### Computed change in volume per atom, substitution energy and distance to the site's neighbours of selected oxygen-doped crystals that contain nitrogen

I calculated the change in volume per atom, substitution energy and distance to the site's neighbours for 9 oxygen-doped crystals that contain nitrogen with SevenNet-0, using SevenNet, and list the results below.

| crystal | crystal structure | defect | change in volume (%) | substitution energy (eV) | mean distance to neighbours (Å) |
|---|---|---|---|---|---|
| Y2Sc3N5 | Immm | O-doped, cell of 30 atoms | −0.3 | −3.05 | 2.3753 |
| Sc4InN5 | C2/m | O-doped, cell of 30 atoms | −0.3 | −2.70 | 2.3088 |
| Sc3InN4 | Cmmm | O-doped, cell of 32 atoms | −0.1 | −2.64 | 2.3105 |
| YSc2InN4 | Pmmm | O-doped, cell of 32 atoms | 0.0 | −2.60 | 2.3815 |
| AlN | P6_3/mmc | O-doped, cell of 32 atoms | 1.3 | −2.34 | 2.0697 |
| Sc4In3N7 | C2/m | O-doped, cell of 28 atoms | 0.1 | −2.32 | 2.3470 |
| Zr3Ge3N8 | R3 | O-doped, cell of 28 atoms | 1.2 | −2.05 | 2.0778 |
| Si3N4 | P6_3/m | O-doped, cell of 42 atoms | 0.2 | −1.53 | 1.8218 |
| ZrN | rock salt | O-doped, cell of 32 atoms | 0.3 | −1.37 | 2.4060 |

I find a mean change in volume per atom of −0.1 % for the 5 crystals that contain scandium and of 0.8 % for the remainder. On the whole, the substitution energy rises with the change in volume per atom, though not for every pair. O-doped AlN goes against this. Its change in volume per atom is larger than that of O-doped Si3N4 (1.3 % against 0.2 %), yet its substitution energy is lower (−2.34 eV against −1.53 eV). The defect energies are for neutral defects, with atoms exchanged with the pure elements.